**Data brief: degrees of spin polarisation near the Fermi level of crystals that contain nickel**

Using revPBE in SIESTA, the degrees of spin polarisation near the Fermi level were calculated for 8 crystals that contain nickel, and the results are tabulated below. Before the calculations, the structures were relaxed using PBEsol. The mean atomic mass is not a calculated result but follows from the formula.

```
crystal	structure	mean atomic mass (u)	degree of spin polarisation (%)
NiPt	P4/mmm	126.89	58
MnCoNiGe	F-43m	61.30	47
NiPt	R-3m	126.89	68
Fe5Ni2Pt3	P4/mmm	98.19	52
FeNi	WC type	57.27	56
FeNi6Pt	P4/mmm	75.39	66
VNi2Sn	Heusler	71.76	45
Mn2Fe5Ni	Amm2	55.97	3
```

NiPt (R-3m) has the highest degree of spin polarisation near the Fermi level (68 %), while Mn2Fe5Ni has the lowest degree of spin polarisation near the Fermi level (3 %). The degree of spin polarisation near the Fermi level and the mean atomic mass broadly move together: crystals with a higher degree of spin polarisation near the Fermi level generally have a higher mean atomic mass.

Compare FeNi with VNi2Sn: the degree of spin polarisation near the Fermi level is 56 % against 45 %, so higher for FeNi, while the mean atomic mass of FeNi is lower, 57.27 u against 71.76 u. The 4 crystals that contain platinum have a mean degree of spin polarisation near the Fermi level of 61 %, against 38 % for the others.